**Calculated maximum gap near the Fermi level, substitution energy and change in volume per atom for germanium-doped crystals that contain antimony**

Listed here are 9 germanium-doped crystals that contain antimony with their maximum gap near the Fermi level, substitution energy and change in volume per atom. These are calculated values, obtained with r2SCAN in VASP 6.6.1, not measurements.

```
crystal    crystal structure                      defect  max. gap near the Fermi level (eV)  substitution energy (eV)  change in volume (%)
AlGa3Sb4                P3m1  Ge-doped, cell of 32 atoms                                0.42                      0.64                 -1.49
Al2SbAs                  R3m  Ge-doped, cell of 28 atoms                                0.90                      0.86                 -1.82
InAlSb2                P-4m2  Ge-doped, cell of 32 atoms                                0.94                      0.91                 -1.36
AlSb             zinc blende  Ge-doped, cell of 32 atoms                                1.40                      0.98                 -1.39
Al2GaSb3               I-4m2  Ge-doped, cell of 30 atoms                                0.97                      1.01                 -1.52
Al5InSb6                  Pm  Ge-doped, cell of 24 atoms                                1.26                      1.07                 -1.93
Ga4SbAsP2               Amm2  Ge-doped, cell of 32 atoms                                0.49                      1.11                 -0.06
AlInSbAs                 R3m  Ge-doped, cell of 28 atoms                                0.35                      1.60                  0.93
AlGaSbAs                 R3m  Ge-doped, cell of 28 atoms                                0.35                      1.78                  0.92
```

As a rule, crystals with a larger change in volume per atom have a smaller maximum gap near the Fermi level, though the tendency is not strict. Ge-doped AlSb and Ge-doped Al2SbAs show an exception. The change in volume per atom is larger for Ge-doped AlSb (-1.39 %, against -1.82 % for Ge-doped Al2SbAs), yet the maximum gap near the Fermi level of Ge-doped AlSb is larger: 1.40 eV against 0.90 eV. Of the crystals listed, 4 contain arsenic. Their mean maximum gap near the Fermi level is 0.52 eV, while that of the others is 1.00 eV. The defects are neutral, and their energies are for atoms exchanged with the pure elements.